Listed here are 13 point defects in crystals that contain indium together with their maximum shift of a host atom and maximum gap near the Fermi level. The values come from r2SCAN calculations run in VASP 6.6.1.

```
crystal     crystal structure                                             defect  max. shift of a host atom (Å)  max. gap near the Fermi level (eV)
AlIn2N3                  P3m1         In vacancy (site 2 of 4), cell of 35 atoms                           0.17                                0.22
GaInAs2                   R3m                  In interstitial, cell of 29 atoms                           1.51                                0.29
GaInN2                    R3m                In-on-Ga antisite, cell of 28 atoms                           0.16                                0.50
AlGa3In4N8               P3m1  Al-on-Ga antisite (site 3 of 3), cell of 48 atoms                           0.06                                0.55
InTlTe2                I4/mcm                  Te interstitial, cell of 33 atoms                           0.92                                0.58
Sc3GaIn4N8               P3m1          N vacancy (site 7 of 8), cell of 47 atoms                           0.19                                0.78
Y2Sc2InN5                 R3m   Y-on-Sc antisite (site 1 of 2), cell of 30 atoms                           0.08                                1.00
GaInP2                   P3m1                Ga-on-In antisite, cell of 36 atoms                           0.15                                1.07
GaIn3P4                 P-43m                   H interstitial, cell of 33 atoms                           0.58                                1.11
YScIn2N4                 Pmm2          N vacancy (site 3 of 4), cell of 31 atoms                           0.16                                1.47
Al5InN6                    Cm         Al vacancy (site 4 of 5), cell of 35 atoms                           0.32                                1.89
AlInO3                    R3c                Al-on-In antisite, cell of 40 atoms                           0.23                                3.28
Sc2AlInO6                  R3                   H interstitial, cell of 41 atoms                           0.29                                3.96
```

Among these crystals, the In interstitial in GaInAs2 has the largest maximum shift of a host atom (1.51 Å) and the Al-on-Ga antisite in AlGa3In4N8 the smallest (0.06 Å). Knowing the maximum shift of a host atom of a crystal here says little about its maximum gap near the Fermi level. Taking only the 7 crystals that contain nitrogen, the maximum shift of a host atom averages 0.16 Å. The remaining crystals average 0.61 Å.